I calculated the elastic constant C33 and shear modulus of 11 crystals that contain selenium with PET-MAD-S 1.6+D3(BJ) in UPET, and the table below lists the results.

<table>
<tr><th>crystal</th><th>C33 (GPa)</th><th>shear modulus (GPa)</th></tr>
<tr><td>MgZn6Se7 (R3m)</td><td>113.61</td><td>27.53</td></tr>
<tr><td>Ge4SeS7 (P3m1)</td><td>51.05</td><td>24.50</td></tr>
<tr><td>MgZn4SeS4 (R3m)</td><td>130.68</td><td>28.10</td></tr>
<tr><td>BiAsTe2Se (R3m)</td><td>39.15</td><td>19.04</td></tr>
<tr><td>Al8Te2Se3S3 (P3m1)</td><td>42.89</td><td>15.71</td></tr>
<tr><td>TiSnSe3S (P3m1)</td><td>47.93</td><td>23.42</td></tr>
<tr><td>GaCuSe2 (I-42d)</td><td>88.41</td><td>27.82</td></tr>
<tr><td>AlGa2InSe4 (P3m1)</td><td>46.36</td><td>19.68</td></tr>
<tr><td>NaAgSe (P4/nmm)</td><td>62.67</td><td>12.77</td></tr>
<tr><td>GeSnSeS3 (P3m1)</td><td>32.63</td><td>19.47</td></tr>
<tr><td>In4TeSe2S (R3m)</td><td>39.28</td><td>15.38</td></tr>
</table>

MgZn4SeS4 has the highest elastic constant C33 in the table, 130.68 GPa, and GeSnSeS3 the lowest, 32.63 GPa. Crystals with a higher elastic constant C33 mostly have a higher shear modulus as well, though not without exceptions. Compare NaAgSe with GeSnSeS3: the first has the higher elastic constant C33 (62.67 GPa against 32.63 GPa) and still the lower shear modulus (12.77 GPa against 19.47 GPa). I get a mean elastic constant C33 of 40.44 GPa for the 3 crystals that contain tellurium and 71.67 GPa for the remaining ones.